**Crystals that contain silicon: calculated volume per atom and density**

For this exercise we take 13 crystals that contain silicon and tabulate their volume per atom and density, values that were calculated with PBE using VASP 6.6.1. The mean atomic mass in the table is not a result of the calculations but follows directly from the formula.

```
crystal     structure  mean atomic mass (u)  volume per atom (Å³)  density (g/cm³)
SiO2           C222_1                 20.03                 14.74            2.256
Si4BN3             P1                 20.65                 13.20            2.597
Al2SiF2         P-3m1                 24.01                 13.69            2.912
Si2P3            Cmmm                 29.82                 16.30            3.039
KSi3            I-4m2                 30.84                 22.31            2.295
K2Sc4Si        P6/mmm                 40.87                 28.40            2.390
Si3Ge2       P6_3/mmc                 45.90                 16.82            4.532
Y2Si2F          P-3m1                 50.60                 19.20            4.376
Zr2Si3          Pm-3m                 53.34                 23.08            3.838
SiAs4           P-43m                 65.55                 21.92            4.966
SiAs5           P-62m                 67.12                 19.39            5.748
Si3Sb2Te         Cmmm                 75.90                 25.06            5.029
SiPb      zinc blende                117.64                 31.07            6.287
```

Of all the crystals in the table, SiPb has the highest density, 6.287 g/cm³, and SiO2 the lowest, 2.256 g/cm³. The density and the mean atomic mass tend to rise together: where the density is higher, the mean atomic mass is usually higher too. A case that runs against it is Si4BN3, whose density of 2.597 g/cm³ exceeds the 2.295 g/cm³ of KSi3, while its mean atomic mass of 20.65 u is lower than the value for KSi3, 30.84 u. Comparing the volumes per atom settles the question. For KSi3 it is 22.31 Å³, for Si4BN3 it is 13.20 Å³. Density is the mean atomic mass divided by this volume, so although the atoms of KSi3 are heavier, the greater room they occupy makes KSi3 the less dense of the two.